Crystals of space group I4_1/a and their elastic constant C44, lattice parameter a, bulk modulus and shear modulus

This table covers 11 crystals of space group I4_1/a. For each crystal it gives the elastic constant C44, lattice parameter a, bulk modulus and shear modulus. The values come from calculations with PET-MAD-S 1.6 in UPET.

```
crystal,C44 (GPa),a (Å),bulk modulus (GPa),shear modulus (GPa)
Li4AsH,24,5.41,27,15
Li4PH,28,5.37,28,22
BaWS4,12,6.51,33,10
CaWSe4,12,6.51,38,14
CaWS4,16,6.24,44,17
Cu2PtO4,28,5.35,129,46
Cu2PdO4,34,5.35,140,53
TiV2H4,46,5.09,145,48
GeSnO4,34,4.81,200,59
ZrGeO4,77,4.87,220,96
HfGeO4,83,4.86,237,103
```

Averaged over the 3 crystals that contain germanium, the elastic constant C44 is 65 GPa. Averaged over the others, it is 25 GPa. The elastic constant C44 and the shear modulus tend to rise together. There may be exceptions. Not every pair follows the trend. For TiV2H4, the elastic constant C44 is 46 GPa and the shear modulus is 48 GPa. For GeSnO4, they are 34 GPa and 59 GPa. So TiV2H4 has the higher elastic constant C44 but the lower shear modulus.